The table below lists gap between filled and empty levels and outward shift of the neighbours for 9 point defects in crystals that contain selenium, all calculated with PBE+D3(BJ) in GPAW 26.7.0.

\begin{tabular}{lrrrr}
\hline
crystal & crystal structure & defect & gap between filled and empty levels (eV) & mean outward shift of neighbours (Å) \\
\hline
Ga6TeSe5 & Cm & Se-on-Ga antisite (site 6 of 6), cell of 36 atoms & 0.000 & 0.147 \\
Hf3Se5S & P3m1 & Se-on-S antisite, cell of 36 atoms & 0.236 & 0.032 \\
WMo3Te2Se6 & P3m1 & W-on-Mo antisite (site 1 of 3), cell of 36 atoms & 0.431 & 0.005 \\
W4TeSe7 & P3m1 & W vacancy (site 2 of 4), cell of 35 atoms & 0.000 & -0.016 \\
Mo2TeSeS2 & P3m1 & Te vacancy, cell of 23 atoms & 0.000 & -0.055 \\
Ga4SeS3 & Imm2 & Se vacancy, cell of 31 atoms & 0.570 & -0.131 \\
GaIn3Te2Se2 & P3m1 & Se vacancy (next to 3 In), cell of 31 atoms & 0.159 & -0.256 \\
Ga3Se2S & Cm & Se vacancy (site 3 of 4), cell of 35 atoms & 0.436 & -0.292 \\
GaIn3Se4 & P3m1 & In vacancy (site 1 of 3), cell of 31 atoms & 0.000 & -0.766 \\
\hline
\end{tabular}

In this table, gap between filled and empty levels and outward shift of the neighbours don't appear to be related in any clear way. The Se-on-Ga antisite in Ga6TeSe5 has the largest outward shift of the neighbours here (0.147 Å), and the In vacancy in GaIn3Se4 the smallest (-0.766 Å).